**Table of Young's modulus, lattice parameter a and maximum zone-centre phonon frequency without LO shift for crystals of space group P3m1 that contain phosphorus**

The following 12 crystals of space group P3m1 that contain phosphorus were calculated with r2SCAN in VASP, and the table gives their Young's modulus, lattice parameter a and maximum zone-centre phonon frequency without LO shift.

```
crystal	Young's modulus (GPa)	a (Å)	max. phonon at Γ, no LO shift (cm⁻¹)
Ga3P2N	147.5	3.65	588.2
Al3AsPN	119.1	3.70	693.6
Al3P2N	141.6	3.61	691.9
AlInAsP	96.5	4.08	413.3
In2AsP	80.2	4.24	327.5
Al4SbAs2P	103.4	4.05	437.4
GaBP2	201.6	3.51	713.2
GaB2PN2	293.4	3.02	989.0
Ga3SbAsP	105.2	4.07	355.4
Ga2InSbP2	95.5	4.10	360.3
Al3As2P	119.0	3.97	435.2
In3P2N	90.3	3.96	502.6
```

The Young's modulus ranges from 80.2 GPa for In2AsP to 293.4 GPa for GaB2PN2. The lattice parameter a and the Young's modulus broadly move in opposite directions: a larger lattice parameter a usually comes with a lower Young's modulus.

A counterexample is Ga3SbAsP against In3P2N: its lattice parameter a is larger (4.07 Å against 3.96 Å), but its Young's modulus of 105.2 GPa is higher than the 90.3 GPa of In3P2N. The Young's modulus shows no steady trend along Al3P2N 141.6 GPa, Ga3P2N 147.5 GPa, In3P2N 90.3 GPa.